The following 11 crystals of three elements are listed with their density, mean nearest-neighbour distance, elastic constant C33 and maximum zone-centre phonon frequency without LO shift, as calculated in SevenNet with SevenNet-0.

| crystal | structure | density (g/cm³) | mean nearest-neighbour distance (Å) | C33 (GPa) | max. phonon at Γ, no LO shift (cm⁻¹) |
|---|---|---|---|---|---|
| Cs2ClF | R-3m | 3.740 | 3.2207 | 24.30 | 158 |
| BaZrTe3 | P6_3/mmc | 5.896 | 3.1089 | 42.04 | 144 |
| Pb3SeS2 | P-3m1 | 7.536 | 3.0271 | 63.39 | 221 |
| GePb3Se4 | P4/mmm | 7.344 | 2.9799 | 107.96 | 154 |
| TiNb3Ru4 | P4/mmm | 9.602 | 2.7048 | 261.48 | 201 |
| Al3CuAg | P3m1 | 5.047 | 2.5420 | 113.76 | 290 |
| Zr2TaC | P6_3/mmc | 9.133 | 2.4886 | 201.46 | 554 |
| CuSbF4 | R-3m | 5.232 | 2.2819 | 101.75 | 373 |
| HfWN | P3m1 | 15.246 | 2.2153 | 435.79 | 501 |
| VSbO4 | I-4m2 | 5.045 | 2.0080 | 160.88 | 652 |
| Al3BiO6 | R3 | 6.302 | 1.9343 | 257.53 | 730 |

The elastic constant C33 of HfWN, 435.79 GPa, is the highest in the table. That of Cs2ClF, 24.30 GPa, is the lowest. Mean nearest-neighbour distance and elastic constant C33 tend to move in opposite directions: where mean nearest-neighbour distance is larger, elastic constant C33 is mostly lower. The tendency does not hold for TiNb3Ru4 and CuSbF4. Although the mean nearest-neighbour distance of TiNb3Ru4 (2.7048 Å) is larger than that of CuSbF4 (2.2819 Å), its elastic constant C33 (261.48 GPa) is higher than that of CuSbF4 (101.75 GPa).